Calculated data: volume per atom and Young's modulus of 8 crystals that contain antimony. Method: r2SCAN. Program: unnamed code.

```
crystal        structure  volume per atom (Å³)  Young's modulus (GPa)
V2MnCoSb2            R3m                 16.07                 177.84
AlGaSbP           P222_1                 24.49                 103.96
Al6Sb3AsP2          P31m                 25.16                  96.33
Y3Sc2InSb6          P3m1                 28.21                  79.22
YSb            rock salt                 29.90                 100.25
BaNa4SrCd2Sb4         Pm                 30.51                  39.38
AlGaInSb3             Cm                 31.03                  73.74
AlIn2Sb3            Imm2                 33.13                  65.08
```

A higher Young's modulus mostly goes with a smaller volume per atom in this table. YSb goes against this: its Young's modulus is higher than that of Al6Sb3AsP2 (100.25 GPa against 96.33 GPa), yet its volume per atom is larger (29.90 Å³ against 25.16 Å³). Volume per atom ranges from 16.07 Å³ for V2MnCoSb2 to 33.13 Å³ for AlIn2Sb3. The 3 crystals that contain indium have a mean volume per atom of 30.79 Å³. The others have a mean volume per atom of 25.23 Å³.